**Density, mean nearest-neighbour distance and band gap calculated for crystals of space group P3m1 that contain sulfur**

We consider 9 crystals of space group P3m1 that contain sulfur. Their density, mean nearest-neighbour distance and band gap were calculated at the PW91 level with Quantum ESPRESSO and are listed in the table. Unlike the other columns, the mean atomic mass is fixed by the formula and was not calculated.

| crystal | density (g/cm³) | mean nearest-neighbour distance (Å) | band gap (eV) | mean atomic mass (u) |
|---|---|---|---|---|
| Hg2TeS | 7.3 | 2.6679 | 0.00 | 140.21 |
| Hg2SeS | 7.4 | 2.6274 | 0.00 | 128.05 |
| Cd2Pb2SeS3 | 5.4 | 2.6891 | 1.14 | 101.80 |
| Cd2Hg2SeS3 | 6.1 | 2.5959 | 0.00 | 100.14 |
| Cd2TeS | 5.2 | 2.6397 | 0.00 | 96.12 |
| Cd2SeS | 5.0 | 2.5983 | 0.62 | 83.96 |
| Zn2TeS | 4.9 | 2.4392 | 0.20 | 72.60 |
| Mg2TeS | 3.1 | 2.5538 | 1.49 | 52.07 |
| Mg2SeS | 2.7 | 2.4973 | 2.75 | 39.91 |

A larger band gap is mostly accompanied by a lower density in this set, though not in every case. Cd2Pb2SeS3 runs against this trend. Its band gap is larger than that of Zn2TeS (1.14 eV against 0.20 eV), yet its density is higher (5.4 g/cm³ against 4.9 g/cm³). The 3 crystals that contain mercury have a mean band gap of 0.00 eV, the others one of 1.03 eV.

Measured band gaps are usually larger than those calculated with PW91.